Below are the band gaps of 17 crystals that contain oxygen, as calculated using PBE+D3 in Quantum ESPRESSO. Relaxed structures from PBE served as the starting point for these calculations. Mean atomic mass is included for reference. It is set by the formula and is not a calculated quantity.

| crystal | structure | band gap (eV) | mean atomic mass (u) |
|---|---|---|---|
| ZnO | rock salt | 0.75 | 41 |
| CuO | P4_2/mmc | 0.00 | 40 |
| In2O3 | P6/mmm | 0.24 | 56 |
| Ag2CO3 | C2/m | 0.44 | 46 |
| MgZnO2 | P-4m2 | 1.92 | 30 |
| Cu3AuO8 | Amm2 | 0.00 | 43 |
| Ge2N2O | Cmc2_1 | 2.47 | 38 |
| SiO2 | P6_222 | 5.57 | 20 |
| SiO2 | I4_1/amd | 5.83 | 20 |
| Zn2Al3GaO8 | R-3m | 3.42 | 29 |
| MgO | rock salt | 4.53 | 20 |
| CsSbH2O4 | P2_1 | 2.79 | 40 |
| Lu2O3 | P-3m1 | 4.12 | 80 |
| Mg3ZnO4 | R-3m | 3.18 | 25 |
| AlInO3 | R3c | 2.29 | 38 |
| Si2CO6 | C2 | 6.14 | 18 |
| CdO | rock salt | 0.00 | 64 |

The 3 crystals that contain silicon have a mean band gap of 5.85 eV, against 1.87 eV for the remainder. Crystals whose band gap is larger mostly show a lower mean atomic mass. Lu2O3 and CuO are an exception: the band gap of Lu2O3 is larger (4.12 eV against 0.00 eV), but its mean atomic mass of 80 u is higher than that of CuO (40 u).